# Crystals of four elements: maximum atomic spin moments

For 13 crystals of four elements, we collect here the maximum atomic spin moments as obtained from PBEsol+U calculations carried out in VASP 6.6.1. The crystal structures entering these calculations had been relaxed with r2SCAN in a prior step. Unlike the other columns, the mean atomic mass is fixed by the formula and needs no calculation.

| crystal | structure | max. spin moment of an atom (μB) | mean atomic mass (u) |
|---|---|---|---|
| Zn2CuAs2O8 | P-1 | 0.677 | 36 |
| Na4CuPdF8 | P-1 | 0.763 | 30 |
| HfTi2WO8 | Cmmm | 0.977 | 49 |
| HfTi2VO8 | Pmm2 | 1.031 | 38 |
| AlNi2Cu3O6 | C2/m | 1.506 | 36 |
| HfTiNi2O6 | R3 | 1.798 | 44 |
| Cs4CdNi3F12 | R-3m | 1.822 | 52 |
| VCuBr2F | P2/m | 2.693 | 59 |
| TiCo2SnO6 | R3 | 2.739 | 38 |
| La2MnGaO6 | R-3 | 3.951 | 50 |
| FeRuBi2O6 | R-3m | 4.191 | 67 |
| Mn2Cd4Se3S3 | P3m1 | 4.576 | 74 |
| Cs4MnNi3F12 | R-3m | 4.688 | 50 |

The maximum atomic spin moment ranges from 0.677 μB for Zn2CuAs2O8 to 4.688 μB for Cs4MnNi3F12. Crystals with a larger maximum atomic spin moment tend to have a higher mean atomic mass as well. An example of an exception is provided by TiCo2SnO6 and HfTi2WO8. The maximum atomic spin moment is larger for TiCo2SnO6 (2.739 μB) than for HfTi2WO8 (0.977 μB), but the mean atomic mass is lower for TiCo2SnO6, at 38 u against 49 u. Averaged over the 3 crystals that contain manganese, the maximum atomic spin moment is 4.405 μB, while the remaining crystals average 1.820 μB. Whether all of these crystals can be prepared is not something these calculations can show, and a number of them exist only on paper.